Films with (10-10) faces and their calculated work function and density of states near the Fermi level

The table below gives the work function and density of states near the Fermi level of 9 films with (10-10) faces, as calculated with rev-vdW-DF2 in VASP. Before these calculations, the structures were relaxed with a different method, PBEsol.

| crystal | crystal structure | film | work function (eV) | DOS within 0.2 eV of the Fermi level (states/eV per atom) |
|---|---|---|---|---|
| Zn(10-10) | – | 11 Å, Zn at the surface | 4.464 | 0.28 |
| Mg2Zn3(10-10) | – | 11 Å, Mg at the surface | 3.825 | 0.32 |
| Zn3Pb2(10-10) | – | 11 Å, Pb at the surface | 3.886 | 0.33 |
| Zn3In2(10-10) | – | 11 Å, In at the surface | 3.864 | 0.34 |
| YGaPt2(10-10) | – | 11 Å, Pt at the surface | 3.953 | 0.48 |
| Y3Ga3Au2Pt4(10-10) | – | 11 Å, Au at the surface | 3.925 | 0.56 |
| HfTaC2(10-10) | R-3m | 5.5 Å | 4.439 | 0.57 |
| NbN(10-10) | NiAs type | 5.1 Å | 3.827 | 0.80 |
| TiSe(10-10) | NiAs type | 8.7 Å | 4.103 | 1.22 |

The density of states near the Fermi level ranges from 0.28 states/eV per atom for Zn(10-10) to 1.22 states/eV per atom for TiSe(10-10). No clear relation between the work function and the density of states near the Fermi level can be discerned in this table.

Averaged over the 4 crystals that contain zinc, the density of states near the Fermi level amounts to 0.32 states/eV per atom. For the others, the average is 0.73 states/eV per atom. With respect to work function, Mg2Zn3(10-10) and NbN(10-10) are almost alike, at 3.825 eV and 3.827 eV. With respect to density of states near the Fermi level, they are not: 0.32 states/eV per atom against 0.80 states/eV per atom.